Crystals that contain chlorine: band gaps

Calculated values of the band gaps follow for 8 crystals that contain chlorine. The method is r2SCAN, and the program is VASP 6.6.1. The geometries come from an earlier relaxation with r2SCAN+rVV10. The column of mean atomic mass is derived from the formula and is not a result of the calculations.

```
crystal           mean atomic mass (u)  band gap (eV)
Sc2CCl2 (P-3m1)                     35            1.1
CrCl3 (R-3)                         40            2.4
FeCoPCl (Pmm2)                      45            0.0
ReCl6 (R-3)                         57            0.0
Re2Cl5O4 (P1)                       56            1.1
CrClO (Pmmn)                        34            1.5
PbCl2 (P3m1)                        93            3.2
GeSnCl2O2 (P4mm)                    49            0.0
```

In this table, the mean atomic mass and the band gap show no clear relation.